The table lists volumes per atom for 15 crystals that contain nickel, calculated with PBEsol in ABINIT 10.8.3. The calculations do not produce the mean atomic mass. The formula determines it.

```
crystal                volume per atom (Å³)  mean atomic mass (u)
AlNi (Pmmn)                          11.882                    43
ScNi2Si2 (I4/mmm)                    13.535                    44
NiCu (WC type)                       10.776                    61
GaNi5As (P4/mmm)                     11.800                    63
HfNi2Si2 (I4/mmm)                    13.239                    70
HfNiSi (half-Heusler)                15.659                    88
LuY3Ni4Sb4 (P-43m)                   20.340                    97
LuNi2 (cubic Laves)                  14.063                    97
InNiSb (half-Heusler)                19.780                    98
HfNiGe (half-Heusler)                16.193                   103
YbNiSb (half-Heusler)                20.730                   118
LuNiSb (half-Heusler)                19.647                   118
HfNiSn (half-Heusler)                18.371                   119
LuNiBi (half-Heusler)                20.930                   148
NiW3 (Cu3Au type)                    14.397                   153
```

A higher mean atomic mass mostly goes with a larger volume per atom. Not every pair follows the rule. The mean atomic mass of NiW3 is higher than that of LuY3Ni4Sb4, 153 u against 97 u, yet its volume per atom, 14.397 Å³, is smaller than that of LuY3Ni4Sb4, 20.340 Å³. Going down the group, each step increases the volume per atom: HfNiSi 15.659 Å³, HfNiGe 16.193 Å³, HfNiSn 18.371 Å³. The mean volume per atom is 20.124 Å³ for the 4 crystals that contain antimony and 14.622 Å³ for all others. Compare LuNi2 and InNiSb. Their mean atomic masses nearly match at 97 u and 98 u, while their volumes per atom stand clearly apart at 14.063 Å³ and 19.780 Å³.